The maximum atomic spin moments of 16 crystals that contain oxygen were computed in GPAW at the PBE+U level and are listed here. The geometries used here were relaxed with PBEsol in an earlier step. The mean atomic mass comes from the chemical formula, not from the calculations.

| crystal | mean atomic mass (u) | max. spin moment of an atom (μB) |
|---|---|---|
| HfVO4 (I4_1md) | 49 | 1.01 |
| Ni3Ag2SbO8 (R-3m) | 46 | 1.56 |
| TaNbV2O8 (P-4m2) | 42 | 1.85 |
| Sr2VSbO6 (Fm-3m) | 44 | 1.92 |
| Co2WSnO7 (Cm) | 48 | 2.62 |
| LaFeAsO (P4/nmm) | 71 | 3.16 |
| SrFeNO2 (P4/mmm) | 38 | 3.44 |
| TiFeO3 (R-3) | 30 | 3.59 |
| Ba2FeMoO6 (Fm-3m) | 52 | 3.98 |
| ZnFeCo4O8 (R3m) | 35 | 4.08 |
| Fe2CuO4 (spinel) | 34 | 4.09 |
| Fe2O3 (R-3c) | 32 | 4.16 |
| GaFeO3 (R3c) | 35 | 4.22 |
| LaFe2BiO6 (P4/mmm) | 56 | 4.23 |
| MnWO4 (P2/c) | 50 | 4.46 |
| MnGeO3 (R-3) | 35 | 4.50 |

The mean atomic mass does not follow the maximum atomic spin moment in any clear way here. The largest maximum atomic spin moment in the table belongs to MnGeO3, at 4.50 μB, and the smallest to HfVO4, at 1.01 μB.